For 9 point defects in crystals that contain silicon, the table gives the outward shift of the neighbours and maximum shift of a host atom as calculated with PET-OMat-S in UPET.

| crystal | crystal structure | defect | mean outward shift of neighbours (Å) | max. shift of a host atom (Å) |
|---|---|---|---|---|
| Ti3Ta2Si3 | Ama2 | Ti-on-Ta antisite (15-fold site), cell of 32 atoms | 0.00 | 0.04 |
| VSi2 | P6_422 | V-on-Si antisite, cell of 27 atoms | 0.01 | 0.06 |
| Si3Ge3N8 | P-6 | Si-on-Ge antisite, cell of 28 atoms | -0.08 | 0.09 |
| SnGeSiC | Pmn2_1 | Sn-on-Ge antisite, cell of 32 atoms | 0.12 | 0.15 |
| CoNi3Si8 | P4/mmm | Ni vacancy (site 1 of 2), cell of 47 atoms | -0.13 | 0.16 |
| SiC | wurtzite | Si vacancy, cell of 35 atoms | 0.17 | 0.18 |
| ZnSiP2 | I-42d | Zn-on-P antisite, cell of 32 atoms | 0.14 | 0.19 |
| OsSi | P2_13 | Os-on-Si antisite, cell of 32 atoms | 0.10 | 0.35 |
| SiGe3 | P3m1 | Si vacancy (site 2 of 3), cell of 47 atoms | -0.15 | 0.49 |

In this table, the outward shift of the neighbours and the maximum shift of a host atom show no clear connection. The outward shift of the neighbours of the Si vacancy in SiC, 0.17 Å, is the largest in the table, and that of the Si vacancy in SiGe3, -0.15 Å, is the smallest.